We calculated the density, lattice parameter a and density of states near the Fermi level of 9 crystals with the Heusler structure with LDA in CP2K 2026.2, and the table summarizes the results. Unlike the other columns, the mean atomic mass follows from the chemical formula and needs no calculation.

| crystal | density (g/cm³) | a (Å) | mean atomic mass (u) | DOS within 0.2 eV of the Fermi level (states/eV per atom) |
|---|---|---|---|---|
| Ti2AlMo | 6.0 | 6.221 | 54.67 | 0.69 |
| ScNi2Sb | 8.3 | 6.102 | 71.03 | 0.47 |
| ZnCo2Ge | 9.7 | 5.604 | 63.97 | 0.65 |
| ZrZnCu2 | 8.4 | 6.072 | 70.92 | 0.32 |
| VAlFe2 | 7.2 | 5.582 | 47.40 | 0.11 |
| MnNi2Sn | 9.4 | 5.896 | 72.76 | 0.63 |
| MnNi2Si | 7.7 | 5.561 | 50.10 | 0.65 |
| NiAg2Sn | 10.3 | 6.336 | 98.29 | 0.48 |
| MnNi2Ge | 9.0 | 5.648 | 61.24 | 0.64 |

The mean atomic mass and the lattice parameter a tend to go together in this table: a higher mean atomic mass usually comes with a larger lattice parameter a. MnNi2Sn and Ti2AlMo go against this trend. MnNi2Sn has the higher mean atomic mass of the two (72.76 u against 54.67 u), yet its lattice parameter a (5.896 Å) is smaller than that of Ti2AlMo (6.221 Å). If we separate out the 3 crystals that contain manganese, their mean lattice parameter a comes to 5.702 Å, against 5.986 Å for the rest. NiAg2Sn has the largest lattice parameter a in the table (6.336 Å), and MnNi2Si the smallest (5.561 Å). For MnNi2Si 5.561 Å, MnNi2Ge 5.648 Å, MnNi2Sn 5.896 Å, where one element moves down its group and the rest is unchanged, the lattice parameter a increases with each step.

The volumes here come from LDA, which usually gives them slightly smaller than measured. The densities are therefore slightly too high.